### Crystals that contain germanium: bulk modulus and mean nearest-neighbour distance

This table gathers calculated bulk modulus and mean nearest-neighbour distance for 10 crystals that contain germanium. The calculations were done in UPET 0.3.1 with PET-OMat-S.

```
crystal     structure  bulk modulus (GPa)  mean nearest-neighbour distance (Å)
NaGeI3         P2_1/m                3.98                                2.861
Li2AlGa2Ge         P1               48.02                                2.634
Hg2GeSnAs4        I-4               51.77                                2.570
Ge2Sn3C         I-4m2               57.93                                2.488
Ge2Sn5C3         Imm2               75.32                                2.306
Ge3C             C2/m               91.56                                1.948
Fe6RuGe        P4/mmm              126.87                                2.498
Mg2WGeO6           R3              128.64                                2.007
TiVSi3Ge         C222              149.63                                2.530
Si4GeC3         P-4m2              152.23                                1.970
```

The largest mean nearest-neighbour distance belongs to NaGeI3 (2.861 Å). The smallest mean nearest-neighbour distance belongs to Ge3C (1.948 Å). As a rule of thumb for this table, the bulk modulus is lower in crystals whose mean nearest-neighbour distance is larger. TiVSi3Ge and Ge2Sn5C3 go against this. Although TiVSi3Ge has the larger mean nearest-neighbour distance of the two, 2.530 Å against 2.306 Å, its bulk modulus is higher, 149.63 GPa against 75.32 GPa. The tendency does not hold for Mg2WGeO6 and Ge3C either. The mean nearest-neighbour distance is larger for Mg2WGeO6 (2.007 Å) than for Ge3C (1.948 Å), but the bulk modulus of Mg2WGeO6 is higher, 128.64 GPa as opposed to 91.56 GPa.

Whether all of these crystals can be made is not something these calculations can answer, and some of them have so far only been described on paper.